Below are volume per atom and formation energy for 10 crystals that contain antimony. They come from calculations with PBE, carried out in CP2K 2026.2.

```
crystal               volume per atom (Å³)  formation energy (eV/atom)
AlGa2Sb3 (P3m1)                     30.358                      −0.168
AlIn2SbAs2 (Cm)                     29.741                      −0.254
AlGa2InSb2As2 (Cm)                  28.555                      −0.237
InSb2P3 (P-6m2)                     27.548                       0.224
AlIn3SbP3 (Pmm2)                    27.419                      −0.272
Al3SbAs2 (C222)                     25.775                      −0.376
Sc5Al2Sb7 (C2/m)                    25.521                      −0.614
MoSb2 (Pnnm)                        24.654                       0.290
Hg3WPb3Sb2O14 (P321)                18.904                      −0.962
AlIn3SbN3 (Pmm2)                    18.774                       0.069
```

- Volume per atom and formation energy do not appear to be connected in any clear way here.
- A pair close in volume per atom but not in formation energy is Hg3WPb3Sb2O14 and AlIn3SbN3: volume per atom 18.904 Å³ and 18.774 Å³, formation energy −0.962 eV/atom and 0.069 eV/atom.
- Of all entries, MoSb2 shows the highest formation energy (0.290 eV/atom) and Hg3WPb3Sb2O14 the lowest (−0.962 eV/atom).